The table lists mean nearest-neighbour distance, electron affinity, surface energy and band gap for 12 films that contain cadmium, calculated with PBE in VASP.

```
crystal          crystal structure    film  mean nearest-neighbour distance (Å)  electron affinity (eV)  surface energy (J/m²)  band gap (eV)
CaCd2As2(11-20)              P-3m1   8.9 Å                                2.770                     3.9                   0.59          0.399
LiCdAs(110)           half-Heusler   8.9 Å                                2.691                     3.7                   0.47          0.528
Zn2CdO3(11-20)                P3m1   5.1 Å                                1.951                     4.6                   0.72          1.179
CdSe(110)              zinc blende   8.8 Å                                2.631                     4.4                   0.26          1.344
ZnCd2Te3(100)                I-4m2   6.9 Å                                2.740                     3.8                   0.23          1.456
Cd2SeS(11-20)                 P3m1   8.6 Å                                2.548                     4.3                   0.25          1.684
MgZnCd2Te4(010)                 Cm   6.9 Å                                2.727                     3.7                   0.25          1.702
Cd3Br4F2(100)               I4/mmm  12.2 Å                                2.443                     5.2                   0.10          1.763
Cd3Se2S(100)                  Imm2   4.3 Å                                2.532                     3.9                   0.23          1.958
Cd3SeS2(11-20)                P3m1   4.3 Å                                2.507                     3.9                   0.25          2.030
Zn4CdSe5(100)                I-4m2   4.1 Å                                2.422                     3.6                   0.23          2.112
MgCd2Te3(11-20)               P3m1   4.7 Å                                2.769                     3.4                   0.20          2.201
```

The data show a tendency for band gap to decrease as surface energy increases: entries with a higher surface energy mostly have a smaller band gap. Cd3SeS2(11-20) and ZnCd2Te3(100) do not follow this tendency. Cd3SeS2(11-20) has the higher surface energy (0.25 J/m² against 0.23 J/m²), but its band gap is larger (2.030 eV against 1.456 eV). The comparison of Zn4CdSe5(100) with Cd3Br4F2(100) runs against the tendency too: surface energy is 0.23 J/m² for Zn4CdSe5(100) and 0.10 J/m² for Cd3Br4F2(100), so Zn4CdSe5(100) has the higher surface energy, but band gap is 2.112 eV for Zn4CdSe5(100) and 1.763 eV for Cd3Br4F2(100), which makes it larger for Zn4CdSe5(100). Of all entries, MgCd2Te3(11-20) shows the largest band gap (2.201 eV) and CaCd2As2(11-20) the smallest (0.399 eV).